## Band gaps of crystals of space group Cm that contain oxygen

For 10 crystals of space group Cm that contain oxygen the table gives band gaps. The numbers were calculated with WC, run in Quantum ESPRESSO. Before these calculations, the structures had been relaxed with PBE. The mean atomic mass column comes from the formula alone, not from the calculations.

| crystal | band gap (eV) | mean atomic mass (u) |
|---|---|---|
| La3YO6 | 3.8 | 60.16 |
| LuScAlGaO6 | 3.4 | 41.26 |
| CsLaZrHfO6 | 3.1 | 63.75 |
| La3ScO6 | 3.0 | 55.77 |
| ScAlGa2O6 | 2.9 | 30.74 |
| Zr2TiPb3O9 | 2.8 | 66.39 |
| Hf2TiPb3O9 | 2.8 | 78.03 |
| ZrHfTiPb3O9 | 2.8 | 72.21 |
| ScAlGaInO6 | 2.6 | 35.25 |
| Al2GaInO6 | 2.4 | 33.45 |

- The largest band gap belongs to La3YO6, at 3.8 eV, and the smallest band gap to Al2GaInO6, at 2.4 eV.
- Knowing the band gap here tells you little about the mean atomic mass.
- For the 3 crystals that contain lanthanum, the mean band gap comes to 3.3 eV. The others average 2.8 eV.

Calculated with WC, band gaps are usually smaller than what is measured.